### A table of effective hole mass, minimum direct gap and formation energy for crystals that contain oxygen

The values in the table below are the effective hole mass, minimum direct gap and formation energy of 12 crystals that contain oxygen, calculated with r2SCAN+rVV10 using VASP.

| crystal | structure | hole mass (mₑ) | minimum direct gap (eV) | formation energy (eV/atom) |
|---|---|---|---|---|
| ZrTiPb2O6 | P4/mmm | 0.462 | 2.02 | -2.70 |
| W2MoO6 | P3m1 | 0.474 | 1.36 | -2.09 |
| Hg2MoO4 | C2/c | 0.558 | 1.94 | -1.42 |
| ScAlO3 | cubic perovskite | 0.653 | 2.69 | -3.28 |
| MgO | rock salt | 0.890 | 5.75 | -3.09 |
| CdGeO2 | P4mm | 0.955 | 1.40 | -1.01 |
| Mg2ZnGe3O6 | Pm | 1.298 | 1.96 | -1.74 |
| Lu2Ge2O5 | P-3m1 | 1.545 | 0.98 | -2.29 |
| Ge3Sn5O8 | Imm2 | 1.560 | 0.68 | -1.34 |
| PdAs6H12O4 | C2/m | 1.597 | 1.29 | -0.25 |
| NaLiTa2O6 | Amm2 | 1.610 | 3.38 | -2.91 |
| ZrGeO4 | I-4m2 | 4.594 | 3.98 | -2.73 |

The formation energy tends to move opposite to the minimum direct gap, in the sense that crystals whose minimum direct gap is larger mostly have a lower formation energy. Not every pair fits, though. Hg2MoO4 has a minimum direct gap of 1.94 eV and Lu2Ge2O5 one of 0.98 eV, so Hg2MoO4 is the one with the larger minimum direct gap, and still its formation energy of -1.42 eV/atom is higher than the -2.29 eV/atom of Lu2Ge2O5.

PdAs6H12O4 is likewise out of line when set next to Ge3Sn5O8. It has the larger minimum direct gap of the two (1.29 eV, against 0.68 eV for Ge3Sn5O8), while its formation energy of -0.25 eV/atom is higher than the -1.34 eV/atom found for Ge3Sn5O8. No crystal in the table has a minimum direct gap above that of MgO, which is 5.75 eV, or below that of Ge3Sn5O8, which is 0.68 eV.